## Computed outward shift of the neighbours and maximum atomic spin moment of point defects in crystals that contain arsenic

This file holds outward shift of the neighbours and maximum atomic spin moment for 10 point defects in crystals that contain arsenic. The values come from r2SCAN calculations run in VASP 6.6.1.

| crystal | crystal structure | defect | mean outward shift of neighbours (Å) | max. spin moment of an atom (μB) |
|---|---|---|---|---|
| Al4BAs5 | R3m | As vacancy (site 3 of 5), cell of 29 atoms | -0.31 | 0.1 |
| Al7As6P | R3m | As vacancy (site 6 of 6), cell of 41 atoms | -0.26 | 0.1 |
| In4AsP3 | P-43m | P vacancy, cell of 31 atoms | -0.25 | 0.1 |
| AlGaAsP | Pmm2 | As vacancy, cell of 31 atoms | -0.24 | 0.1 |
| Al5Ga3As8 | Cm | As vacancy (site 6 of 6), cell of 31 atoms | -0.18 | 0.1 |
| Al5AsP4 | Imm2 | P vacancy (site 1 of 2), cell of 29 atoms | -0.17 | 0.1 |
| BAsO4 | I-4 | B vacancy, cell of 29 atoms | -0.09 | 0.4 |
| Ca3AsCl3 | Pm-3m | Cl vacancy, cell of 27 atoms | 0.02 | 0.0 |
| AlAs | wurtzite | Al-on-As antisite, cell of 36 atoms | 0.10 | 0.2 |
| Al6As5P | Pm | As-on-Al antisite (site 5 of 6), cell of 24 atoms | 0.12 | 0.0 |

The largest outward shift of the neighbours belongs to the As-on-Al antisite in Al6As5P (0.12 Å). The smallest outward shift of the neighbours belongs to the As vacancy in Al4BAs5 (-0.31 Å). In this table, the outward shift of the neighbours says little about the maximum atomic spin moment.